For 8 crystals of space group R3 that contain chlorine, VASP calculations at the rev-vdW-DF2 level give the maximum atomic spin moment and lattice parameter a shown below.

```
crystal	max. spin moment of an atom (μB)	a (Å)
MnSnCl6	4.39	6.322
MnSiCl6	4.38	6.093
MnGeCl6	4.37	6.163
TiCrCl6	2.99	6.084
MnPbCl6	2.80	6.660
CrCoCl6	2.77	5.829
LiAuReCl6	2.25	6.377
NiSnCl6	1.42	6.149
```

Lattice parameter a ranges from 5.829 Å for CrCoCl6 to 6.660 Å for MnPbCl6. No clear link between lattice parameter a and maximum atomic spin moment appears here. The lattice parameter a of MnSiCl6 (6.093 Å) is close to that of TiCrCl6 (6.084 Å). Their maximum atomic spin moments, 4.38 μB and 2.99 μB, are not.